### Distance to the site's neighbours, maximum gap near the Fermi level and change in volume per atom for a set of point defects in crystals that contain aluminium

What follows is a table of 13 point defects in crystals that contain aluminium with their distance to the site's neighbours, maximum gap near the Fermi level and change in volume per atom, each value calculated with PBE in GPAW.

```
crystal,crystal structure,defect,mean distance to neighbours (Å),max. gap near the Fermi level (eV),change in volume (%)
BaAlSiH,P3m1,"Ti-doped, +0.5% biaxial strain in the (0001) plane, cell of 36 atoms",1.811,0.7,0.27
Al2InN3,Cmc2_1,8.33% O,2.029,1.3,1.31
LaScAlBiO6,R3,"Sn-doped, cell of 40 atoms",2.077,2.4,2.94
InAlN2,Cm,25% O,2.113,0.3,2.25
AlGa2As3,Pm,"Si-doped, cell of 24 atoms",2.436,0.5,-0.22
AlGaSbAs,P3m1,11.1% Si,2.453,0.3,-0.38
AlP,zinc blende,"S-doped, cell of 32 atoms",2.462,1.5,-0.54
AlInAs2,P-4m2,6.25% Si,2.518,0.5,-0.06
AlIn2AsP2,P3m1,"Mg-doped, cell of 24 atoms",2.558,0.6,1.03
AlAs,wurtzite,"Se-doped, cell of 36 atoms",2.575,1.5,0.73
AlIn4P5,R3m,"Ge-doped, cell of 30 atoms",2.603,0.3,0.82
Al2GaAs3,P3m1,"In-doped, cell of 48 atoms",2.612,0.8,0.86
Al2AsP,P3m1,"Sn-doped, cell of 36 atoms",2.612,1.1,1.46
```

As far as this table goes, the change in volume per atom shows no clear dependence on the maximum gap near the Fermi level.